Defect formation energy, density of states near the Fermi level and outward shift of the neighbours of tin vacancies in crystals that contain tin

For each of 14 tin vacancies in crystals that contain tin, we calculated the defect formation energy, density of states near the Fermi level and outward shift of the neighbours with r2SCAN, using the unnamed code.

| crystal | crystal structure | defect | defect formation energy (eV) | DOS within 0.4 eV of the Fermi level (states/eV per atom) | mean outward shift of neighbours (Å) |
|---|---|---|---|---|---|
| Si4Ge3Sn4C5 | Pm | Sn vacancy (site 1 of 4), cell of 31 atoms | 2.6 | 0.2 | 0.25 |
| SiGe6Sn | P3m1 | Sn vacancy, cell of 31 atoms | 2.1 | 0.2 | −0.31 |
| Li3Ag3Sn2 | Pmm2 | Sn vacancy (site 1 of 2), −1% biaxial strain in the (001) plane, cell of 31 atoms | 1.2 | 0.3 | −0.01 |
| SiGeSn2 | P3m1 | Sn vacancy (site 3 of 4), cell of 31 atoms | 3.0 | 0.2 | −0.25 |
| Cu5AgSn2 | Pmm2 | Sn vacancy (site 2 of 2), cell of 31 atoms | 1.5 | 0.3 | −0.09 |
| InNi3Sn2 | P6/mmm | Sn vacancy, cell of 35 atoms | 2.1 | 0.4 | 0.04 |
| Si9GeSn4 | R3m | Sn vacancy (site 1 of 4), cell of 41 atoms | −0.4 | 0.1 | −0.52 |
| Si2GeSnC2 | P3m1 | Sn vacancy, cell of 23 atoms | 4.3 | 0.2 | 0.07 |
| Ag4SnBi | F-43m | Sn vacancy, cell of 23 atoms | 0.2 | 0.3 | −0.05 |
| GeSn | Pmma | Sn vacancy, cell of 31 atoms | 1.9 | 0.2 | −0.42 |
| Pt3Sn4 | R-3m | Sn vacancy (6-fold site), cell of 27 atoms | 2.2 | 0.3 | 0.09 |
| Ge3Sn | P3m1 | Sn vacancy, cell of 35 atoms | 2.6 | 0.2 | −0.44 |
| SiGeSn | P3m1 | Sn vacancy (next to 4 Ge), cell of 23 atoms | 2.7 | 0.3 | −0.30 |
| Sn4S5 | I4/m | Sn vacancy, cell of 35 atoms | −0.4 | 0.3 | 0.16 |

The defect formation energy and the density of states near the Fermi level appear to vary independently here. For the other crystals the mean defect formation energy is 1.1 eV, whereas the 8 crystals that contain germanium average 2.4 eV.

Each defect is neutral, and its energy is for atoms exchanged with the pure elements.